For 19 crystals that contain germanium, we calculated the shear modulus, Poisson's ratio and longitudinal speed of sound with MACE-MPA-0+D3(BJ), using MACE. The results are given below.

```
crystal	structure	shear modulus (GPa)	Poisson's ratio	longitudinal speed of sound (km/s)
MgGeN2	R3m	65.07	0.2863	7.145
SiGe3N4O2	P1	61.14	0.2228	6.427
Si3Ge3N8	R3	118.96	0.2746	9.060
Hf2GeN2O3	Cmc2_1	67.09	0.2895	5.333
Si2GeSnO8	Immm	141.96	0.2582	8.880
Cd2SiGeN4	I-4	64.15	0.3223	6.210
Sr6GeSnO2	Pmma	40.52	0.1846	4.650
Hg2GeSnAs3P	P1	13.59	0.3761	3.161
Ge2SnN4	P2_1/m	47.23	0.3727	6.516
Al2GeO5	Pnma	78.10	0.2763	8.107
SiGe2SnO8	P1	21.12	0.0625	3.478
Zr3GeO8	C2/m	86.76	0.2998	7.503
Si3GeC4	P-43m	147.71	0.2160	10.137
SiGeO4	F-43m	41.97	0.3546	8.825
ZrTi3Ni4Ge4	P-43m	73.87	0.2933	6.017
Ca3GeO	Pm-3m	48.01	0.1849	6.141
ZrGeO4	Pmn2_1	90.54	0.3038	7.596
Mg2Ge3O8	C2/m	53.63	0.3328	6.677
HfSi2GeO8	C2	19.43	0.0754	3.351
```

Across these crystals, the Poisson's ratio does not follow the longitudinal speed of sound in any clear way. Of the crystals in the table, Hg2GeSnAs3P has the highest Poisson's ratio (0.3761) and SiGe2SnO8 the lowest Poisson's ratio (0.0625). Cd2SiGeN4 and Ca3GeO have nearly the same longitudinal speed of sound (6.210 km/s and 6.141 km/s) but clearly different values of the Poisson's ratio (0.3223 and 0.1849).